We ran PBEsol+D3(BJ) calculations in SIESTA for 9 crystals that contain zinc. The table shows the resulting mean nearest-neighbour distance, minimum direct gap and maximum zone-centre phonon frequency without LO shift.

| crystal | mean nearest-neighbour distance (Å) | minimum direct gap (eV) | max. phonon at Γ, no LO shift (cm⁻¹) |
|---|---|---|---|
| BaZnC2O6 (R-3m) | 1.5353 | 3.156 | 1434 |
| ZnSnO2 (P2_1/m) | 2.0420 | 1.514 | 573 |
| Zn2HgSeS2 (Cm) | 2.3436 | 0.983 | 359 |
| MgZnSe2 (P6_3mc) | 2.4726 | 1.833 | 347 |
| Zn2TeS (P6_3mc) | 2.3911 | 0.342 | 347 |
| Zn3HgSe2S2 (Pmm2) | 2.3826 | 0.861 | 323 |
| Zn4CdSe3S2 (I-4m2) | 2.3977 | 1.422 | 321 |
| ZnHgSe2 (P-4m2) | 2.4993 | 0.208 | 248 |
| Zn2HgTe2Se (I-4m2) | 2.5879 | 0.381 | 212 |

The minimum direct gap and the maximum zone-centre phonon frequency without LO shift mostly go together: a larger minimum direct gap usually means a higher maximum zone-centre phonon frequency without LO shift. Not all crystals follow this. Zn4CdSe3S2 has a larger minimum direct gap than Zn2TeS, 1.422 eV against 0.342 eV. Its maximum zone-centre phonon frequency without LO shift, 321 cm⁻¹, is still lower than the 347 cm⁻¹ of Zn2TeS. The 4 crystals that contain mercury have a mean minimum direct gap of 0.608 eV. For the others, the mean is 1.653 eV. Across the table, the minimum direct gap ranges from 0.208 eV for ZnHgSe2 to 3.156 eV for BaZnC2O6.